Table of density and mean nearest-neighbour distance: crystals that contain lead

The density and mean nearest-neighbour distance of 10 crystals that contain lead were computed with UPET, using PET-MAD-S 1.6, and are shown in the following table. The mean atomic mass is given by the formula of each crystal and was not computed.

| crystal | structure | density (g/cm³) | mean nearest-neighbour distance (Å) | mean atomic mass (u) |
|---|---|---|---|---|
| InPb2 | I4/mmm | 9.8 | 3.40 | 176 |
| Pb4TeSeS2 | P2/m | 7.7 | 3.04 | 137 |
| Pb5Te3S2 | I4/mmm | 7.7 | 3.03 | 148 |
| Pb3SeS2 | Immm | 7.6 | 2.99 | 127 |
| Ag2SnPbS4 | C2/m | 6.5 | 2.69 | 84 |
| Zn4PbTe4Se | R3m | 5.8 | 2.64 | 106 |
| Ba2SnPbO6 | P4/mmm | 7.7 | 2.25 | 70 |
| HfTi2Pb3O9 | Cmmm | 8.9 | 2.09 | 69 |
| MoPbO4 | I4_1/a | 6.8 | 1.92 | 61 |
| Zr2SiPbO8 | I-4m2 | 6.1 | 1.88 | 45 |

In most cases, the crystals with a larger mean nearest-neighbour distance are also those with a higher mean atomic mass. Compare Pb4TeSeS2 with Pb5Te3S2. The mean nearest-neighbour distance of Pb4TeSeS2 is larger (3.04 Å against 3.03 Å), while its mean atomic mass is lower (137 u against 148 u), contrary to the tendency. The mean nearest-neighbour distance ranges from 1.88 Å for Zr2SiPbO8 to 3.40 Å for InPb2.